We calculated the longitudinal speed of sound and shear modulus of 13 crystals that contain mercury with PET-OMat-S. The runs were done in UPET. The table shows the results.

| crystal | structure | longitudinal speed of sound (km/s) | shear modulus (GPa) |
|---|---|---|---|
| Ac2ZnHg | Heusler | 2.53 | 15 |
| Na4Li8Hg3Pb | Pm-3m | 2.57 | 8 |
| Ac4CuHgGe2 | R-3m | 2.78 | 16 |
| Hg5TeSe4 | I-4m2 | 2.78 | 14 |
| Hg4TeS3 | P-43m | 2.95 | 15 |
| Ag2HgGeTe3Se | Ama2 | 2.99 | 13 |
| HgZnTe2 | P-4m2 | 3.02 | 17 |
| Hg3SeS2 | P3m1 | 3.04 | 16 |
| Zn3Cd4HgTe8 | C2 | 3.19 | 16 |
| AlHgSbSe | R3m | 3.44 | 20 |
| Zn3HgSe2S2 | Cm | 4.01 | 24 |
| Mg3HgSe2S2 | Cm | 4.19 | 16 |
| CaFe4HgO8 | R3m | 5.83 | 50 |

Crystals with a higher longitudinal speed of sound mostly have a higher shear modulus. One exception is Ag2HgGeTe3Se. It has a higher longitudinal speed of sound than Ac2ZnHg (2.99 km/s against 2.53 km/s), but a lower shear modulus (13 GPa against 15 GPa). The largest value of the longitudinal speed of sound is 5.83 km/s, for CaFe4HgO8. The smallest is 2.53 km/s, for Ac2ZnHg.